Minimum optical phonon frequency and transverse speed of sound computed for crystals that contain germanium

This table lists the minimum optical phonon frequency and transverse speed of sound of 16 crystals that contain germanium, calculated with PBE in VASP. The column of mean atomic mass is computed from composition, not from the calculations.

| crystal | structure | min. optical phonon at Γ (cm⁻¹) | mean atomic mass (u) | transverse speed of sound (km/s) |
|---|---|---|---|---|
| Mg2TiGeO6 | R3 | 188.2 | 27 | 4.463 |
| MgGeO3 | C2/m | 103.8 | 29 | 3.969 |
| TiGeO4 | F-43m | -59.6 | 31 | 3.111 |
| Si2GeSnO8 | P2/m | 147.7 | 31 | 5.026 |
| Mg4SiGe | P4/mmm | 135.4 | 33 | 4.179 |
| HfAl2GeO6 | P4/mmm | -236.4 | 40 | 4.190 |
| HfGeO4 | Pmmm | 58.0 | 53 | 3.650 |
| Fe3Ge | Cu3Au type | 165.2 | 60 | 2.893 |
| Ge2SeS | P4/mmm | -133.8 | 64 | 3.047 |
| Si2Ge3Sn | Pmn2_1 | 56.8 | 65 | 3.204 |
| GeSn4C3 | P-43m | 90.3 | 73 | 2.951 |
| GeSe2 | I-42d | 46.1 | 77 | 1.539 |
| NiPdGe | Amm2 | 74.5 | 79 | 2.105 |
| GeSn | Pmma | 42.5 | 96 | 2.192 |
| GeTe | R3m | 92.0 | 100 | 2.011 |
| TaNbGe | P3m1 | 127.0 | 115 | 1.811 |

Crystals with a higher transverse speed of sound tend to have a lower mean atomic mass, although the relation is not strict. HfAl2GeO6 and TiGeO4 run against the tendency: with a transverse speed of sound of 4.190 km/s against 3.111 km/s, HfAl2GeO6 has the higher transverse speed of sound, whereas its mean atomic mass, 40 u against 31 u, is higher. Averaged over the 6 crystals that contain oxygen, the transverse speed of sound is 4.068 km/s, while the remaining crystals average 2.593 km/s.

Where a phonon frequency in the table is negative, it should be read as an imaginary frequency. This indicates that the structure is unstable in the form considered.